This entry records lattice parameter a, density and lattice parameter b for 7 crystals of space group Pm that contain germanium. None of the values are measured: each comes from an MS2 calculation in GPAW.

```
crystal      a (Å)  density (g/cm³)  b (Å)
Ni2Ir2Si3Ge  5.218             10.1   3.47
Ni2Pt2Si3Ge  5.351             10.1   3.51
Ni3IrSi2Ge2  5.303              9.0   3.39
Ni3RuSi2Ge2  5.513              7.7   3.10
Ni3PdSi2Ge2  5.386              7.6   3.39
CoNi3Si2Ge2  5.197              7.3   3.35
Si5Ge3C4     4.860              4.2   2.97
```

Lattice parameter b and density broadly go together here: a larger lattice parameter b usually comes with a higher density. Compare Ni3PdSi2Ge2 and Ni3RuSi2Ge2. Although Ni3PdSi2Ge2 has the larger lattice parameter b (3.39 Å, with 3.10 Å for Ni3RuSi2Ge2), its density is lower, at 7.6 g/cm³ against 7.7 g/cm³.